### Calculated volume per atom and isotopically pure lattice thermal conductivity at 300 K of crystals that contain tin

For 6 crystals that contain tin, the volume per atom and isotopically pure lattice thermal conductivity at 300 K were calculated with PBEsol using the unnamed code, and the results are given below.

| crystal | structure | volume per atom (Å³) | lattice thermal conductivity at 300 K, single isotopes (W/(m K)) |
|---|---|---|---|
| ZnSnSb2 | I-42d | 31.0 | 10.49 |
| ZnSnAs2 | I-42d | 25.0 | 15.80 |
| SiGe2Sn3 | P3m1 | 28.0 | 32.88 |
| ZnSnP2 | I-42d | 22.3 | 44.94 |
| Si3Sn | R3m | 23.3 | 48.87 |
| ZnSnN2 | I-42d | 13.4 | 54.81 |

The isotopically pure lattice thermal conductivity at 300 K ranges from 10.49 W/(m K) for ZnSnSb2 to 54.81 W/(m K) for ZnSnN2. Most crystals with a higher isotopically pure lattice thermal conductivity at 300 K show a smaller volume per atom, although the pattern is not strict. Against this tendency, SiGe2Sn3 combines a higher isotopically pure lattice thermal conductivity at 300 K than ZnSnAs2 (32.88 W/(m K) against 15.80 W/(m K)) with a volume per atom that is larger (28.0 Å³ against 25.0 Å³).